For 10 crystals of two elements we have calculated the widths of the top valence band with r2SCAN+rVV10, using the unnamed code, and the results are collected in the following table. The mean atomic mass listed in the table follows from the formula of each crystal and does not depend on the calculations.

```
crystal     structure  top valence band width (eV)  mean atomic mass (u)
Bi2Te3    tetradymite                         1.29                 160.2
SiO2        CdI2 type                         1.30                  20.0
Rh2O3     tetradymite                         0.93                  50.8
SnSe         GeS type                         1.54                  98.8
MoS2     3R-MoS2 type                         1.81                  53.4
SnS          GeS type                         1.72                  75.4
CdI2        CdI2 type                         1.12                 122.1
NiCl2            R-3m                         0.81                  43.2
NiI2             R-3m                         1.48                 104.2
HfS3           P2_1/m                         1.12                  68.7
```

Of the crystals in the table, MoS2 has the largest width of the top valence band, 1.81 eV, and NiCl2 the smallest, 0.81 eV. In this table, the mean atomic mass and the width of the top valence band show no clear relation to each other. Among the crystals, 3 contain sulfur. Their width of the top valence band averages 1.55 eV, and that of the others averages 1.21 eV.